**Distance to the site's neighbours and change in volume per atom of point defects in crystals that contain bismuth**

The table below lists the distance to the site's neighbours and change in volume per atom of 11 point defects in crystals that contain bismuth, all of which I calculated with PBEsol in VASP 6.6.1.

```
crystal	crystal structure	defect	mean distance to neighbours (Å)	change in volume (%)
ZrCoBi	half-Heusler	25% Fe	2.671	0.812
K3Bi	P6_3/mmc	Te-doped, cell of 24 atoms	3.855	1.083
AlGaBi2	P-4m2	Ge-doped, cell of 32 atoms	2.780	0.479
Cs2AgBiBr6	Fm-3m	K-doped, cell of 40 atoms	2.906	3.719
LuPtBi	half-Heusler	25% Ni	2.780	-2.688
AgBiSe2	R-3m	12.5% Sb	2.936	1.408
Ba4Bi3	I-43d	Sb-doped, cell of 28 atoms	3.592	-0.377
NbBiO4	Pnna	Pb-doped, cell of 48 atoms	2.293	0.014
CdSnBiSb	R3m	14.3% Al	2.705	-0.647
La2BiO2	I4/mmm	10% C	2.344	2.278
Li2Mg2BiAs	P-4m2	25% Sn	2.822	-0.648
```

Sorting the crystals by distance to the site's neighbours brings no clear order into their change in volume per atom. I find the largest change in volume per atom for K-doped Cs2AgBiBr6 and the smallest for LuPtBi with 25% Ni, at 3.719 % and -2.688 % respectively.